Using PET-OMAD-S in UPET, we obtain the density and mean nearest-neighbour distance of 12 crystals of space group P-4m2. The table below lists the results.

| crystal | density (g/cm³) | mean nearest-neighbour distance (Å) |
|---|---|---|
| Cs2Pb2Br3Cl3 | 4.5 | 3.0864 |
| YScPt2Sb2 | 9.6 | 2.7659 |
| In4Sb3As | 5.7 | 2.7616 |
| ZnCdTe2 | 5.8 | 2.6871 |
| Zn4Te3Se | 5.7 | 2.5686 |
| Ti2ZnCuSi4 | 5.2 | 2.5240 |
| AlInAs2 | 4.8 | 2.5124 |
| SiSn2C | 5.5 | 2.3307 |
| GePbC2 | 8.5 | 2.0748 |
| Zr3HfO8 | 7.3 | 2.0652 |
| Hf4SiGeSn2O16 | 7.5 | 1.8606 |
| GeC3 | 5.3 | 1.7170 |

Across the table, the density gives no clear indication of the mean nearest-neighbour distance. The density ranges from 4.5 g/cm³ for Cs2Pb2Br3Cl3 to 9.6 g/cm³ for YScPt2Sb2.